The distance to the site's neighbours and change in volume per atom of 6 point defects in crystals that contain aluminium were calculated with MACE-MPA-0 in MACE and are gathered in the table that follows.

```
crystal	crystal structure	defect	mean distance to neighbours (Å)	change in volume (%)
AlGaO3	Cm	25% Ge	1.81	1.5
AlGa5N6	P3m1	16.7% O	2.08	2.7
ScAl2GaN4	P-42m	Pb-doped, cell of 32 atoms	2.25	3.3
InAlN2	R-3m	25% Sn	2.28	0.1
AlP	wurtzite	Ga-doped, cell of 36 atoms	2.38	0.1
AlAs	wurtzite	25% Pb	2.83	10.7
```

No consistent pattern links the change in volume per atom to the distance to the site's neighbours among these crystals. At 2.83 Å, the distance to the site's neighbours of AlAs with 25% Pb is the largest listed, whereas that of AlGaO3 with 25% Ge, at 1.81 Å, is the smallest.